Calculated minimum optical phonon frequency and shear modulus of crystals of space group I4_1/amd

Calculations with PET-MAD-S 1.6 in UPET 0.3.1 gave the minimum optical phonon frequency and shear modulus of 9 crystals of space group I4_1/amd, which are collected in this table.

<table>
<tr><th>crystal</th><th>min. optical phonon at Γ (cm⁻¹)</th><th>shear modulus (GPa)</th></tr>
<tr><td>BaLi4P2</td><td>45</td><td>12</td></tr>
<tr><td>La2BiTe</td><td>27</td><td>21</td></tr>
<tr><td>ScInN2</td><td>150</td><td>119</td></tr>
<tr><td>ZrTiC2</td><td>201</td><td>163</td></tr>
<tr><td>TiO2</td><td>118</td><td>52</td></tr>
<tr><td>Ge</td><td>82</td><td>36</td></tr>
<tr><td>TiRu2</td><td>59</td><td>44</td></tr>
<tr><td>NaAuS2</td><td>76</td><td>21</td></tr>
<tr><td>WPbO4</td><td>28</td><td>17</td></tr>
</table>

No crystal in the table had a minimum optical phonon frequency above that of ZrTiC2, which was 201 cm⁻¹, or below that of La2BiTe, which was 27 cm⁻¹. The minimum optical phonon frequency tended to follow the shear modulus. Crystals whose shear modulus was higher generally showed a higher minimum optical phonon frequency. The tendency did not hold for La2BiTe and BaLi4P2. La2BiTe had a shear modulus of 21 GPa and a minimum optical phonon frequency of 27 cm⁻¹, while BaLi4P2 had 12 GPa and 45 cm⁻¹, so the higher shear modulus came with the lower minimum optical phonon frequency. The 3 crystals that contain titanium had a mean minimum optical phonon frequency of 126 cm⁻¹, the others one of 68 cm⁻¹.